Minimum direct gaps of crystals of two elements

We calculated the minimum direct gaps of 9 crystals of two elements with LDA, using GPAW 26.7.0, and the results are collected in the following table. The structures entering these calculations had been optimized with r2SCAN+D3(BJ). The mean atomic mass is not a calculated quantity but follows directly from the chemical formula.

| crystal | structure | mean atomic mass (u) | minimum direct gap (eV) |
|---|---|---|---|
| InSe | R3m | 96.90 | 0.17 |
| ZrSe2 | P2_1/c | 83.06 | 0.64 |
| As2Se3 | Pnma | 77.35 | 0.67 |
| WS3 | P4/ncc | 70.00 | 0.91 |
| As2S3 | Pnma | 49.20 | 1.03 |
| InSe | C2/m | 96.90 | 1.09 |
| SnO | Pmn2_1 | 67.35 | 2.03 |
| PbF4 | I4/mmm | 56.64 | 2.22 |
| BeS | NiAs type | 20.54 | 4.05 |

The largest minimum direct gap in the table is that of BeS, at 4.05 eV, whereas InSe (R3m), at 0.17 eV, has the smallest. The minimum direct gap tends to be smaller where the mean atomic mass is higher, although the trend is not strict. Not all crystals follow this pattern. The mean atomic mass is higher for InSe (C2/m) (96.90 u) than for As2Se3 (77.35 u), whereas the minimum direct gap of InSe (C2/m) (1.09 eV) is larger than that of As2Se3 (0.67 eV). The trend is also broken by SnO relative to As2S3: despite a higher mean atomic mass (67.35 u versus 49.20 u), SnO shows a minimum direct gap of 2.03 eV, which is larger than the 1.03 eV of As2S3. Separating the 4 crystals that contain selenium from the others gives mean values of the minimum direct gap of 0.64 eV and 2.05 eV, respectively.